## Computed density, formation energy and volume per atom of crystals that contain lead

This table holds calculated values, not measured ones: the density, formation energy and volume per atom of 8 crystals that contain lead, obtained with PBEsol in VASP. Keep in mind that some of these crystals exist only on paper, and that these calculations do not show whether all of them can be made.

```
crystal,density (g/cm³),formation energy (eV/atom),volume per atom (Å³)
Si3Ge4Sn8Pb (P3m1),5.510,0.1728,28.847
SrSi2Pb2 (P-3m1),6.633,-0.0166,27.946
SnPb4S5 (C2/m),7.279,-0.5308,25.272
NiWPb2O6 (Fm-3m),10.162,-1.5156,12.304
TaPb2BiO6 (Pmm2),8.962,-1.7429,16.683
NbPb2PO6 (Pmm2),7.555,-1.7670,13.941
HfRuPb2O6 (I4/m),10.203,-1.8565,12.856
HfPbO3 (Amm2),10.244,-2.6585,14.060
```

Of all the crystals here, Si3Ge4Sn8Pb has the largest volume per atom (28.847 Å³), while NiWPb2O6 has the smallest (12.304 Å³). As a tendency, the volume per atom falls as the density rises in this table. Compare HfPbO3 with NiWPb2O6. Although HfPbO3 has the higher density, 10.244 g/cm³ against 10.162 g/cm³, its volume per atom of 14.060 Å³ is larger than that of NiWPb2O6, 12.304 Å³. Averaged over the 5 crystals that contain oxygen, the volume per atom is 13.969 Å³, compared with 27.355 Å³ for the remaining crystals.